The effective hole mass, band gap and effective electron mass of 6 crystals that contain zirconium are listed in the table below. All values were calculated with revPBE in GPAW. Prior to these calculations, the structures were relaxed with PBE.

\begin{tabular}{lrrrr}
\hline
crystal & structure & hole mass (mₑ) & band gap (eV) & electron mass (mₑ) \\
\hline
Zr3HfS8 & I-42m & 0.5 & 0.92 & 0.279 \\
ZrTiGe2O6 & I4mm & 0.7 & 1.77 & 0.455 \\
Zr2Rh2BiSb & R3m & 0.4 & 1.06 & 1.675 \\
Zr3HfS8 & P-4m2 & 0.4 & 0.84 & 0.197 \\
Zr3Si3N8 & R3 & 2.0 & 2.47 & 0.969 \\
ZrHf2SnO8 & I-42m & 1.5 & 3.57 & 0.910 \\
\hline
\end{tabular}

Values of the band gap range from 0.84 eV for Zr3HfS8 (P-4m2) to 3.57 eV for ZrHf2SnO8. Crystals with a larger band gap tend to have a larger effective hole mass as well. One deviation is seen for Zr2Rh2BiSb compared with Zr3HfS8 (I-42m): the band gap is larger for Zr2Rh2BiSb (1.06 eV) than for Zr3HfS8 (I-42m) (0.92 eV), whereas the effective hole mass of Zr2Rh2BiSb (0.4 mₑ) is smaller than that of Zr3HfS8 (I-42m) (0.5 mₑ).